# Data for crystals of space group P4/mmm: elastic constant C11, density and maximum zone-centre phonon frequency without LO shift

The table lists the elastic constant C11, density and maximum zone-centre phonon frequency without LO shift of 9 crystals of space group P4/mmm, calculated with SevenNet-l3i5 in SevenNet.

<table>
<tr><th>crystal</th><th>C11 (GPa)</th><th>density (g/cm³)</th><th>max. phonon at Γ, no LO shift (cm⁻¹)</th></tr>
<tr><td>Ba3MgP2O</td><td>47</td><td>3.734</td><td>446</td></tr>
<tr><td>Co3PdPt2</td><td>330</td><td>13.759</td><td>267</td></tr>
<tr><td>MnFeNi6</td><td>312</td><td>8.676</td><td>282</td></tr>
<tr><td>Fe2Ni5Pt</td><td>280</td><td>10.595</td><td>252</td></tr>
<tr><td>LaVSO2</td><td>231</td><td>5.637</td><td>433</td></tr>
<tr><td>ZnRu2Ge</td><td>228</td><td>10.005</td><td>224</td></tr>
<tr><td>Sr2NbPbO6</td><td>229</td><td>6.228</td><td>610</td></tr>
<tr><td>CoNi6Pt</td><td>303</td><td>10.944</td><td>285</td></tr>
<tr><td>TaPbNO2</td><td>373</td><td>10.613</td><td>541</td></tr>
</table>

A higher elastic constant C11 mostly goes with a higher density in these crystals. The trend does not hold for MnFeNi6 relative to Fe2Ni5Pt: elastic constant C11 312 GPa against 280 GPa, density 8.676 g/cm³ against 10.595 g/cm³. The crystal with the higher elastic constant C11 thus has the lower density.